**Calculated maximum atomic spin moment and gap between filled and empty levels of silver-doped crystals that contain oxygen**

Calculations with PBEsol in SIESTA 5.4.2 give the maximum atomic spin moment and gap between filled and empty levels of the 6 silver-doped crystals that contain oxygen listed below. The geometries are those obtained by relaxing each crystal with r2SCAN.

| crystal | crystal structure | defect | max. spin moment of an atom (μB) | gap between filled and empty levels (eV) |
|---|---|---|---|---|
| SiO2 | Ibam | Ag-doped, cell of 54 atoms | 0.173 | 0.18 |
| CaSO4 | Cmcm | Ag-doped, cell of 48 atoms | 0.426 | 0.15 |
| MgCd3O4 | Amm2 | Ag-doped, cell of 32 atoms | 0.307 | 0.12 |
| HfPbO3 | R3c | Ag-doped, cell of 30 atoms | 0.189 | 0.05 |
| MgZnO2 | P3m1 | Ag-doped, cell of 36 atoms | 0.350 | 0.00 |
| MgZn2O3 | P3m1 | Ag-doped, cell of 48 atoms | 0.294 | 0.00 |

Knowing the maximum atomic spin moment of a crystal here says little about its gap between filled and empty levels. For the gap between filled and empty levels, the mean is 0.04 eV over the 3 crystals that contain magnesium and 0.13 eV over all others.